The following table holds the band gap, volume per atom and formation energy of 18 crystals that contain gallium. All values come from calculations with MS2 in GPAW 26.7.0.

| crystal | structure | band gap (eV) | volume per atom (Å³) | formation energy (eV/atom) |
|---|---|---|---|---|
| GaBN2 | R3m | 2.93 | 8.811 | −0.389 |
| GaAlP2 | I-42d | 1.98 | 20.614 | −0.591 |
| Al2GaP3 | I-4m2 | 1.97 | 20.581 | −0.651 |
| GaP | zinc blende | 1.95 | 20.719 | −0.410 |
| AlGaCdTe4 | I-4 | 1.74 | 32.221 | −0.422 |
| GaHF2 | P4/mmm | 1.59 | 12.660 | −1.553 |
| Ga3As2P | P3m1 | 1.21 | 22.207 | −0.357 |
| GaP | R-3m | 1.13 | 20.722 | −0.277 |
| Ga2CS | R3m | 1.09 | 16.385 | −0.023 |
| AlGaAg2Te4 | I-4 | 1.04 | 29.833 | −0.303 |
| GaB2P3 | I-4m2 | 0.93 | 14.299 | −0.276 |
| Ga3SbAs2 | I-4m2 | 0.42 | 24.775 | −0.241 |
| GaSb | wurtzite | 0.31 | 28.461 | −0.125 |
| GaInN2 | P-4m2 | 0.27 | 13.583 | −0.146 |
| GaB3Sb2P2 | Cmm2 | 0.21 | 16.687 | 0.156 |
| GaP | NiAs type | 0.00 | 16.941 | 0.036 |
| LiGa2 | P6/mmm | 0.00 | 16.519 | −0.235 |
| GaInSb2 | P3m1 | 0.00 | 31.433 | −0.082 |

We find no clear connection between the band gap and the volume per atom here. For the 3 crystals that contain boron, the mean volume per atom is 13.266 Å³, compared with 21.844 Å³ for the rest.